This table gives the band gap, ionisation energy and electron affinity of 15 films that contain selenium. The figures were calculated, using LDA within GPAW. Note for reference: the atomic positions and cells were relaxed with PBEsol before these calculations were run.

| crystal | crystal structure | film | band gap (eV) | ionisation energy (eV) | electron affinity (eV) |
|---|---|---|---|---|---|
| Hg3SeS2(110) | – | 12 Å, Se at the surface | 0.282 | 5.5 | 5.20 |
| Hg5Te3Se2(110) | – | 12 Å, Se at the surface | 0.220 | 5.3 | 5.06 |
| Hg2SeS(110) | Pmc2_1 | 7.4 Å | 0.582 | 5.6 | 5.03 |
| Ga2HgSe2(010) | C2/m | 5.6 Å | 0.600 | 5.3 | 4.66 |
| GaAgSe2(110) | I-42d | 6.3 Å | 1.346 | 6.0 | 4.61 |
| HgCdSe2(11-20) | P3m1 | 6.5 Å | 1.337 | 5.9 | 4.54 |
| Cd2HgTe2Se(11-20) | P3m1 | 6.7 Å | 1.119 | 5.4 | 4.31 |
| AlCuSe2(110) | I-42d | 7.9 Å | 1.349 | 5.6 | 4.25 |
| MgZnSe2(11-20) | P3m1 | 8.2 Å | 2.308 | 6.3 | 3.99 |
| Zn3SeS2(11-20) | P3m1 | 7.7 Å | 2.144 | 6.1 | 3.98 |
| Zn3Se2S(100) | Cmc2_1 | 5.9 Å | 2.360 | 6.3 | 3.93 |
| LiBiTeSe(100) | Pmn2_1 | 4.5 Å | 1.169 | 5.1 | 3.90 |
| Pb2SeS(110) | P4/mmm | 9.0 Å | 0.588 | 4.5 | 3.89 |
| Bi2Se3(010) | Pnma | 6.2 Å | 0.996 | 4.9 | 3.88 |
| Zn2SeS(11-20) | R3m | 3.9 Å | 2.527 | 6.1 | 3.61 |

The largest band gap in the table belongs to Zn2SeS(11-20), at 2.527 eV, and the smallest to Hg5Te3Se2(110), at 0.220 eV. The band gap and the ionisation energy tend to rise together: a larger band gap mostly goes with a higher ionisation energy. One case running against this is LiBiTeSe(100), whose band gap (1.169 eV) exceeds that of Hg2SeS(110) (0.582 eV) while its ionisation energy (5.1 eV) is lower than that of Hg2SeS(110) (5.6 eV).